Calculated distance to the site's neighbours, change in volume per atom and gap between filled and empty levels of tellurium-doped crystals

This data set lists the distance to the site's neighbours, change in volume per atom and gap between filled and empty levels of 8 tellurium-doped crystals. All values were calculated with rVV10 in the unnamed code.

| crystal | crystal structure | defect | mean distance to neighbours (Å) | change in volume (%) | gap between filled and empty levels (eV) |
|---|---|---|---|---|---|
| InSe | P-6m2 | Te-doped, cell of 32 atoms | 2.86 | 1.46 | 0.000 |
| Bi4Se3 | R-3m | Te-doped, cell of 28 atoms | 3.11 | 1.26 | 0.000 |
| WS2 | P6_3/mmc | Te-doped, cell of 24 atoms | 2.60 | 3.87 | 0.022 |
| GeS2 | P4_2/nmc | Te-doped, cell of 24 atoms | 2.60 | 3.59 | 0.029 |
| HfTiSe2S2 | P3m1 | Te-doped, cell of 24 atoms | 2.89 | 2.85 | 0.042 |
| Bi2Se3 | R-3m | Te-doped, cell of 35 atoms | 3.23 | 0.93 | 0.162 |
| GeSe | Pnma | Te-doped, cell of 32 atoms | 2.88 | 2.02 | 0.344 |
| GaS | P6_3/mmc | Te-doped, cell of 32 atoms | 2.63 | 3.12 | 0.975 |

Taking only the 5 crystals that contain selenium, the mean distance to the site's neighbours comes to 2.99 Å. The other crystals give a mean of 2.61 Å. There is a broad tendency for a larger distance to the site's neighbours to go with a smaller change in volume per atom. The trend does not hold for Te-doped HfTiSe2S2 and Te-doped InSe. Although Te-doped HfTiSe2S2 has the larger distance to the site's neighbours of the two (2.89 Å versus 2.86 Å), its change in volume per atom of 2.85 % is larger than that of Te-doped InSe (1.46 %).